The table lists maximum atomic spin moments for 7 crystals that contain phosphorus, calculated with AM05 in VASP. All crystal structures had been relaxed with PBEsol before these calculations. Only the mean atomic mass is not a calculated quantity, as it is set by the formula.

```
crystal           max. spin moment of an atom (μB)  mean atomic mass (u)
Cr3PO7 (R3m)                                   2.9                    27
Mn3PO7 (R3m)                                   3.6                    28
Fe3PO7 (R3m)                                   4.0                    28
VMnP2 (P-3m1)                                  1.4                    42
CaMnFeP2 (I-4m2)                               0.3                    43
Mn2P (P-62m)                                   2.6                    47
Fe2PBr (R-3m)                                  1.0                    56
```

A higher mean atomic mass mostly goes with a smaller maximum atomic spin moment. One case against the tendency is Fe3PO7 versus Cr3PO7: mean atomic mass 28 u against 27 u, but maximum atomic spin moment 4.0 μB against 2.9 μB, so the maximum atomic spin moment of Fe3PO7 is larger. The largest maximum atomic spin moment belongs to Fe3PO7 (4.0 μB), the smallest to CaMnFeP2 (0.3 μB).